Here is a table of 7 point defects in crystals that contain platinum with their distance to the site's neighbours and substitution energy, all calculated with PET-OMat-S in UPET.

\begin{tabular}{lrrrr}
\hline
crystal & crystal structure & defect & mean distance to neighbours (Å) & substitution energy (eV) \\
\hline
MnPt3 & Cu3Au type & Bi-doped, cell of 32 atoms & 2.88 & 1.5 \\
AlPt & P2\_13 & Cu-doped, cell of 32 atoms & 2.65 & 1.4 \\
PtSnS & P2\_13 & Te-doped, cell of 24 atoms & 2.67 & 0.7 \\
Hg2Pt & P4/mmm & Ni-doped, cell of 24 atoms & 2.82 & 0.5 \\
CaPtSi3 & I4mm & Ba-doped, cell of 25 atoms & 3.33 & 0.4 \\
Cu3Pt & Cu3Au type & Ga-doped, cell of 32 atoms & 2.65 & -1.1 \\
Pt & fcc & Zn-doped, cell of 27 atoms & 2.77 & -1.5 \\
\hline
\end{tabular}

For these crystals, knowing the distance to the site's neighbours does not help much in guessing the substitution energy. The defects are neutral, and their energies are for atoms exchanged with the pure elements.